## Computed formation energy and band gap for a set of crystals of space group P-4

The table below lists the formation energy and band gap of 7 crystals of space group P-4. All values were calculated with PBEsol in CP2K.

| crystal | formation energy (eV/atom) | band gap (eV) |
|---|---|---|
| SrCa3Hf2Sn2O12 | -2.834 | 4.121 |
| V2WMoO10 | -2.175 | 0.000 |
| Ti3SnS8 | -0.887 | 1.270 |
| Ti3SnO8 | -2.520 | 3.463 |
| Ti3SnSe8 | -0.641 | 0.763 |
| Ti3SnTe8 | -0.493 | 0.000 |
| Sr3CaHf2Sn2O12 | -2.857 | 4.083 |

The formation energy ranges from -2.857 eV/atom for Sr3CaHf2Sn2O12 to -0.493 eV/atom for Ti3SnTe8. A larger band gap mostly goes with a lower formation energy in this table, but not in every case. Not all crystals follow the trend, as Ti3SnSe8 and V2WMoO10 show. The band gap is larger for Ti3SnSe8 (0.763 eV versus 0.000 eV), but the formation energy of Ti3SnSe8, -0.641 eV/atom, is higher than that of V2WMoO10, -2.175 eV/atom. The series Ti3SnO8 -2.520 eV/atom, Ti3SnS8 -0.887 eV/atom, Ti3SnSe8 -0.641 eV/atom, Ti3SnTe8 -0.493 eV/atom shows what happens when one element is moved down its group of the periodic table: the formation energy increases at every step. A mean formation energy of -2.596 eV/atom is found for the 4 crystals that contain oxygen, and one of -0.674 eV/atom for all the others.